**Point defects in crystals that contain palladium: density of states near the Fermi level and maximum atomic spin moment**

The table lists density of states near the Fermi level and maximum atomic spin moment for 12 point defects in crystals that contain palladium, calculated with PBEsol in VASP 6.6.1.

| crystal | crystal structure | defect | DOS within 0.4 eV of the Fermi level (states/eV per atom) | max. spin moment of an atom (μB) |
|---|---|---|---|---|
| LiMnPd2 | Heusler | Bi-doped, cell of 32 atoms | 0.4 | 3.862 |
| MnPdGe | P-62m | Co-doped, cell of 27 atoms | 0.5 | 3.460 |
| MnPd2 | Pnma | Cr-doped, cell of 24 atoms | 0.6 | 3.783 |
| MnPd | CsCl type | Zn-doped, cell of 32 atoms | 0.6 | 3.774 |
| Fe2CoPd | P4/mmm | Al-doped, cell of 32 atoms | 0.8 | 2.798 |
| Fe6CoNi2Pd | P4mm | 16.7% Ga | 0.9 | 2.716 |
| Fe3PdN | Pm-3m | 25% O | 0.9 | 2.584 |
| Fe4Co3Pd | Im-3m | Co vacancy, cell of 31 atoms | 0.9 | 2.829 |
| FePd | R-3m | Mn-doped, cell of 32 atoms | 0.9 | 3.519 |
| FeNi4Pd2Pt | Pmm2 | Ni vacancy (site 4 of 4), −0.5% biaxial strain in the (010) plane, cell of 31 atoms | 1.1 | 2.979 |
| Fe6PdPt | P4/mmm | 8.33% Ru | 1.2 | 2.682 |
| PdPt4 | C2/m | 12.5% Ni, +0.5% biaxial strain in the (001) plane | 1.5 | 0.712 |

The largest maximum atomic spin moment in the table belongs to Bi-doped LiMnPd2 (3.862 μB), the smallest to PdPt4 with 12.5% Ni (0.712 μB). Maximum atomic spin moment and density of states near the Fermi level tend to move in opposite directions here. Crystals with a larger maximum atomic spin moment mostly show a lower density of states near the Fermi level. Mn-doped FePd and Al-doped Fe2CoPd do not follow this tendency. Mn-doped FePd has the larger maximum atomic spin moment (3.519 μB against 2.798 μB), but its density of states near the Fermi level is higher (0.9 states/eV per atom against 0.8 states/eV per atom). Likewise, the Ni vacancy in FeNi4Pd2Pt has a larger maximum atomic spin moment than Fe6CoNi2Pd with 16.7% Ga (2.979 μB against 2.716 μB) and yet a density of states near the Fermi level that is higher (1.1 states/eV per atom against 0.9 states/eV per atom). Of the crystals listed, 3 contain platinum. Their mean maximum atomic spin moment is 2.124 μB, against 3.258 μB for the others.